A table of formation energy, lattice parameter a and density for crystals with the half-Heusler structure that contain oxygen

For 8 crystals with the half-Heusler structure that contain oxygen, the formation energy, lattice parameter a and density were computed with PBE in GPAW, and the results appear in the table. The average atomic mass came from the formula alone, not from the calculations.

| crystal | formation energy (eV/atom) | a (Å) | mean atomic mass (u) | density (g/cm³) |
|---|---|---|---|---|
| TiSO | -1.36 | 5.51 | 32 | 3.805 |
| NaAgO | -0.50 | 5.70 | 49 | 5.271 |
| ZrSeO | -1.46 | 5.99 | 62 | 5.758 |
| CeTeO | -1.21 | 6.74 | 95 | 6.167 |
| ZrSO | -1.84 | 5.77 | 46 | 4.812 |
| CeSeO | -1.84 | 6.33 | 78 | 6.161 |
| HfSO | -1.81 | 5.75 | 76 | 7.913 |
| ZrTeO | -0.80 | 6.38 | 78 | 6.006 |

Where the density was higher, the mean atomic mass was usually higher too. One exception was HfSO compared with CeSeO. Its density was higher, at 7.913 g/cm³ versus 6.161 g/cm³, but its mean atomic mass, at 76 u, was lower than the 78 u of CeSeO. What made CeSeO less dense than HfSO was the space its atoms took up, 21.121 Å³ each compared with 15.847 Å³. Density is the mean atomic mass divided by the volume per atom, and the larger volume of CeSeO outweighed the greater mass of its atoms. The density ranged from 3.805 g/cm³ for TiSO to 7.913 g/cm³ for HfSO.